# Table of maximum shift of a host atom, outward shift of the neighbours and gap between filled and empty levels, point defects in crystals that contain zinc

For 7 point defects in crystals that contain zinc, the maximum shift of a host atom, outward shift of the neighbours and gap between filled and empty levels were calculated with r2SCAN+D4 using the unnamed plane-wave code. The results are collected in the following table.

| crystal | crystal structure | defect | max. shift of a host atom (Å) | mean outward shift of neighbours (Å) | gap between filled and empty levels (eV) |
|---|---|---|---|---|---|
| MgZn4Te2Se3 | Cm | Zn-on-Te antisite (next to 4 Zn), cell of 30 atoms | 0.80 | -0.174 | 0.823 |
| Zn2CdTe3 | P3m1 | Zn-on-Cd antisite, cell of 24 atoms | 0.17 | -0.136 | 1.435 |
| Zn3HgS4 | Pm | Zn vacancy (site 3 of 3), +2% biaxial strain in the (010) plane, cell of 31 atoms | 0.17 | -0.018 | 0.000 |
| MgZnCdTe3 | P3m1 | Zn-on-Cd antisite, cell of 24 atoms | 0.15 | -0.139 | 1.631 |
| Ca3Zn2Cu2P4 | P-3m1 | Zn-on-Ca antisite (next to 6 Cu and 6 P), cell of 33 atoms | 0.15 | -0.049 | 0.000 |
| Zn4SeS3 | P-43m | Se-on-S antisite, cell of 32 atoms | 0.09 | 0.088 | 2.424 |
| Mg3Zn2O5 | R-3m | O vacancy (next to 6 Mg), cell of 39 atoms | 0.02 | 0.014 | 0.812 |

The Se-on-S antisite in Zn4SeS3 shows the largest outward shift of the neighbours, 0.088 Å, whereas the Zn-on-Te antisite in MgZn4Te2Se3 shows the smallest, -0.174 Å. Crystals with a larger maximum shift of a host atom tend to have a smaller outward shift of the neighbours. The tendency does not hold for the Zn vacancy in Zn3HgS4 and the Zn-on-Cd antisite in MgZnCdTe3. Although the maximum shift of a host atom of the Zn vacancy in Zn3HgS4 is larger (0.17 Å, compared with 0.15 Å), its outward shift of the neighbours of -0.018 Å is larger than the -0.139 Å of the Zn-on-Cd antisite in MgZnCdTe3.